A look at band gap and effective electron mass in sheets that contain cadmium

The following table brings together 7 sheets that contain cadmium, with band gap and effective electron mass for each, as calculated with rSCAN in the program GPAW 26.7.0.

| crystal | band gap (eV) | electron mass (mₑ) |
|---|---|---|
| CdF2 | 4.563 | 0.54 |
| CdI2 | 2.914 | 0.47 |
| CdCl2 | 4.637 | 0.47 |
| CdBr2 | 3.917 | 0.38 |
| CdSnS2 | 2.083 | 0.37 |
| CdSnSe2 | 1.723 | 0.32 |
| CdSnTe2 | 1.265 | 0.31 |

The effective electron mass spans a range from 0.31 mₑ for CdSnTe2 up to 0.54 mₑ for CdF2. In most cases, the crystals with the larger effective electron mass are also the ones with the larger band gap. The trend does not always hold. CdF2 has a larger effective electron mass than CdCl2 (0.54 mₑ against 0.47 mₑ), yet its band gap is smaller: 4.563 eV compared with 4.637 eV. Among the 3 entries that contain tin, the mean effective electron mass is 0.33 mₑ, while for the others it is 0.46 mₑ.